# Results for crystals that contain silicon: formation energy, effective hole mass and mean nearest-neighbour distance

Listed here are formation energy, effective hole mass and mean nearest-neighbour distance for 10 crystals that contain silicon. The values were obtained from calculations with PBEsol in VASP 6.6.1. The mean atomic mass was obtained from the formula, not from the calculations.

| crystal | structure | formation energy (eV/atom) | mean atomic mass (u) | hole mass (mₑ) | mean nearest-neighbour distance (Å) |
|---|---|---|---|---|---|
| Na4Zn4SiSe2C | I4mm | −0.1787 | 46 | 1.4 | 2.489 |
| ZnSiAs2 | I-42d | −0.1681 | 61 | 0.1 | 2.388 |
| K2Ag2SiGeO6 | C2 | −1.5898 | 41 | 1.1 | 1.934 |
| Zr3SiO8 | Immm | −3.2193 | 36 | 1.7 | 1.916 |
| Cd2SiGeO6 | R-3 | −1.7319 | 42 | 1.8 | 1.906 |
| ZrSiGeSnO8 | Pm | −2.3596 | 37 | 1.7 | 1.903 |
| Mg3ZnSi2Ge2N8 | P1 | −0.9225 | 28 | 1.5 | 1.851 |
| BaSc2Si2O8 | P-3 | −3.1870 | 32 | 5.7 | 1.766 |
| LuYSi2O7 | C2/m | −3.3221 | 39 | 2.7 | 1.742 |
| SiGeO4 | C2 | −2.2851 | 27 | 4.6 | 1.674 |

In general, the effective hole mass is smaller where the mean nearest-neighbour distance is larger. Not all crystals follow this pattern. For Cd2SiGeO6, the mean nearest-neighbour distance is 1.906 Å and thus larger than the 1.851 Å of Mg3ZnSi2Ge2N8, while the effective hole mass of Cd2SiGeO6 (1.8 mₑ) is larger than that of Mg3ZnSi2Ge2N8 (1.5 mₑ). A similar mean nearest-neighbour distance, 1.766 Å for BaSc2Si2O8 and 1.742 Å for LuYSi2O7, is accompanied by a clearly different effective hole mass: 5.7 mₑ and 2.7 mₑ respectively. Calculations of this kind do not establish that every one of these crystals can be made. Some of them exist only on paper.